The formation energy and volume per atom of 16 crystals that contain cobalt are collected here. Each value is the result of a calculation with PBEsol in the unnamed code.

```
crystal        structure  formation energy (eV/atom)  volume per atom (Å³)
TaNb2Co7Mo3          R3m                       -0.16                12.712
NbAlCoRh            P4mm                       -0.57                13.364
Co3IrRu2           P-3m1                        0.14                12.245
Al8CoNi3           Pm-3m                       -0.40                14.836
TiCo                R-3m                       -0.09                13.014
Al5CoPd3            Imm2                       -0.62                13.935
CoW7                Cmmm                        0.12                15.146
CoNi2PdSi2Ge2         Pm                       -0.47                13.051
SmCoBiF           P4/nmm                       -1.49                18.713
Co10NiRh5             Pm                        0.04                11.559
Nb3Co6NiW3            Cm                       -0.17                12.812
NbCo2           P6_3/mmc                       -0.20                12.230
Al2InFe3Co6         Immm                       -0.20                11.679
TiCo6Mo            P-6m2                       -0.21                11.018
Ti6CoNi2W3          Cmmm                       -0.21                14.305
Co3TeO6               R3                       -0.80                10.464
```

The formation energy and the volume per atom show no clear relation in this table. SmCoBiF has the largest volume per atom in the table, 18.713 Å³. The smallest volume per atom belongs to Co3TeO6, at 10.464 Å³.